### Crystals that contain tantalum: computed band gaps

The table lists the band gaps of 19 crystals that contain tantalum, which we calculate with HSE06@PBE in GPAW 26.7.0. We take the crystal structures as relaxed with LDA and do not relax them again. The mean atomic mass does not come from the calculations. It follows from the formula.

\begin{tabular}{lrrr}
\hline
crystal & structure & band gap (eV) & mean atomic mass (u) \\
\hline
Li2TaNbO6 & R-3 & 4.92 & 38 \\
Ta3Al3N8 & P-6 & 2.07 & 53 \\
Na4TaNb3O12 & Im-3m & 3.71 & 37 \\
LuTaO4 & P-4m2 & 4.52 & 70 \\
Li7TaSe6 & R3 & 1.68 & 50 \\
Ta2O5 & I4/mmm & 3.47 & 63 \\
Ba2TaAlO6 & P4/mmm & 2.73 & 58 \\
Ta3NbO10 & Pm & 3.90 & 57 \\
Ta2Zn4O9 & P-3c1 & 5.03 & 51 \\
Rb3TaO8 & I-42m & 5.85 & 47 \\
KLi4TaO5 & P-1 & 6.74 & 30 \\
K2TaNbO6 & Fm-3m & 3.71 & 45 \\
LaTaO4 & P-4m2 & 3.88 & 64 \\
NaTaO3 & cubic perovskite & 4.14 & 50 \\
Ta2O5 & Cmmm & 4.01 & 63 \\
Ta3SbO10 & Pmm2 & 3.21 & 59 \\
Li2TaNbN4 & C2/m & 2.05 & 43 \\
NaTaSeS & P-6m2 & 0.94 & 79 \\
Ta2O5 & Pbam & 4.87 & 63 \\
\hline
\end{tabular}

Comparing the band gap with the mean atomic mass, we see no consistent pattern. The band gap barely separates Li2TaNbO6 (4.92 eV) from Ta2O5 (Pbam) (4.87 eV), while the mean atomic mass does: 38 u against 63 u.